The table below gives the elastic constant C44, elastic constant C12 and elastic constant C11 of 16 elemental crystals, calculated with optB88-vdW in VASP.

| crystal | structure | C44 (GPa) | C12 (GPa) | C11 (GPa) |
|---|---|---|---|---|
| Te | P3_121 | 34 | 10.7 | 39 |
| Al | fcc | 21 | 58.3 | 92 |
| Ge | P6_3/mmc | 34 | 31.9 | 111 |
| Zr | fcc | 46 | 81.3 | 117 |
| Ag | fcc | 42 | 88.0 | 118 |
| Au | bcc | 52 | 142.3 | 134 |
| Hf | fcc | 63 | 87.6 | 145 |
| Si | diamond | 76 | 56.2 | 153 |
| Au | fcc | 25 | 137.4 | 157 |
| Cu | fcc | 73 | 123.3 | 174 |
| Ti | hcp | 39 | 88.9 | 174 |
| Mn | bcc | 126 | 235.5 | 242 |
| Ta | bcc | 73 | 163.9 | 274 |
| Pt | fcc | 58 | 220.6 | 300 |
| Rh | fcc | 182 | 183.4 | 414 |
| Mo | bcc | 96 | 162.6 | 454 |

As a rule, the crystals with a higher elastic constant C44 also have a higher elastic constant C11, though the rule is not strict. A counterexample is Zr, which has a higher elastic constant C44 than Au (fcc) (46 GPa against 25 GPa) and still an elastic constant C11 that is lower (117 GPa against 157 GPa). The elastic constant C44 runs from 21 GPa for Al up to 182 GPa for Rh.